Crystals that contain silicon: Poisson's ratio, minimum direct gap and effective electron mass

For 14 crystals that contain silicon, Poisson's ratio, minimum direct gap and effective electron mass were computed at the r2SCAN level with the unnamed plane-wave code, as listed below.

| crystal | structure | Poisson's ratio | minimum direct gap (eV) | electron mass (mₑ) |
|---|---|---|---|---|
| Si3N4 | P6_3/m | 0.280 | 5.20 | 0.5 |
| ScGaSi2O7 | C2 | 0.310 | 4.88 | 0.8 |
| TiSiO4 | F-43m | 0.394 | 4.79 | 3.8 |
| Mg2SiSnO6 | R3 | 0.256 | 4.49 | 0.4 |
| MgSiN2 | I-42d | 0.261 | 4.28 | 0.4 |
| SiGeO4 | Cmmm | 0.234 | 4.06 | 0.4 |
| Mg4SiSnO8 | F-43m | 0.277 | 3.97 | 0.4 |
| Si3SnO8 | P2/m | 0.244 | 3.95 | 0.4 |
| La2Si3N4O3 | P-42_1m | 0.269 | 3.63 | 1.1 |
| SiGeSn2O8 | Cmm2 | 0.267 | 2.34 | 0.3 |
| ZrSi3O8 | P2/m | 0.248 | 1.75 | 0.9 |
| Si13Ge | R3 | 0.212 | 1.67 | 0.3 |
| Si13Sn | R3 | 0.216 | 1.63 | 0.3 |
| TiSiO4 | Cmmm | 0.251 | 1.49 | 0.9 |

Where the Poisson's ratio is higher, the minimum direct gap is usually larger too. The trend breaks for SiGeSn2O8 and SiGeO4. Although the Poisson's ratio of SiGeSn2O8 is higher, at 0.267 against 0.234, its minimum direct gap of 2.34 eV is smaller than the 4.06 eV of SiGeO4. Another case is Mg4SiSnO8 against Mg2SiSnO6. The Poisson's ratio is 0.277 for Mg4SiSnO8 and 0.256 for Mg2SiSnO6, so Mg4SiSnO8 has the higher Poisson's ratio. Its minimum direct gap, however, is smaller, at 3.97 eV compared with 4.49 eV for Mg2SiSnO6. A pair close in Poisson's ratio is Mg2SiSnO6 and TiSiO4 (Cmmm) (0.256, 0.251). Their minimum direct gaps are 4.49 eV and 1.49 eV. The Poisson's ratio ranges from 0.212 for Si13Ge to 0.394 for TiSiO4 (F-43m).